Crystals of space group P2/m that contain tellurium and their calculated lattice parameter a and formation energy

I used VASP with rev-vdW-DF2 to calculate the lattice parameter a and formation energy of 19 crystals of space group P2/m that contain tellurium, and the table lists the results.

```
crystal      a (Å)  formation energy (eV/atom)
HfCrTe2S2    6.133                     -0.7835
HfTaTe4      6.575                     -0.5446
GeBiSbTe4    7.499                     -0.1516
GeSnSb8Te14  7.517                     -0.1462
HfPt2SnTe8   7.041                     -0.3520
Bi4Te4SO     7.222                     -0.3680
Mn2TeSeS2    5.968                     -0.5073
NbPtTe2S2    5.832                     -0.4865
HfNbTe4      6.559                     -0.5977
PdMoTe4      5.842                     -0.1099
HfMoTe2Se2   6.203                     -0.5900
TaPt2SnTe8   5.781                     -0.2161
TaPtTe2Se2   6.355                     -0.3340
CrPtTe4      5.585                     -0.2449
ZrWTe4       6.433                     -0.3426
ScSbTeSe2    7.077                     -0.8384
HfVTe4       6.552                     -0.5381
Zr2TiMoTe8   6.562                     -0.6159
MnTeS        6.086                     -0.4482
```

- At 7.517 Å, the lattice parameter a of GeSnSb8Te14 is the largest in the set. The smallest lattice parameter a belongs to CrPtTe4, with 5.585 Å.
- Sorting the crystals by formation energy does not bring their lattice parameters a into any recognizable pattern.
- For HfVTe4 6.552 Å, HfNbTe4 6.559 Å, HfTaTe4 6.575 Å, which varies only one element down a group of the periodic table, the lattice parameter a rises from each member to the next.
- The 3 crystals that contain antimony have a mean lattice parameter a of 7.364 Å, and the others one of 6.296 Å.

Not all of these crystals are necessarily possible to make, and calculations of this kind do not settle the question. Some exist only on paper.